# Table of distance to the site's neighbours and change in volume per atom for point defects in crystals that contain ruthenium

This table contains calculated values of the distance to the site's neighbours and change in volume per atom for 8 point defects in crystals that contain ruthenium. The calculations were made with MACE-MPA-0 in MACE.

| crystal | crystal structure | defect | mean distance to neighbours (Å) | change in volume (%) |
|---|---|---|---|---|
| Ru7Mo | Cmm2 | Pb-doped, cell of 32 atoms | 2.80 | 1.018 |
| Al6CoRhRu4 | P4mm | 8.33% Ga | 2.75 | 0.278 |
| TiNbAl2Ru4 | R-3m | Sn-doped, cell of 32 atoms | 2.71 | 0.937 |
| TiRu | CsCl type | 12.5% Mn | 2.67 | −0.835 |
| Al4CuRu | P4/mmm | 12.5% Pt | 2.62 | 0.589 |
| RuTeSe | Pmn2_1 | As-doped, cell of 24 atoms | 2.57 | −0.341 |
| Ba2TiRuO6 | Fm-3m | Ta-doped, cell of 40 atoms | 2.01 | 1.102 |
| IrRu3O8 | Cmmm | Cr-doped, cell of 24 atoms | 2.00 | −0.799 |

No clear relation between the change in volume per atom and the distance to the site's neighbours is seen in this table. The largest distance to the site's neighbours in the table is found for Pb-doped Ru7Mo (2.80 Å), the smallest for Cr-doped IrRu3O8 (2.00 Å).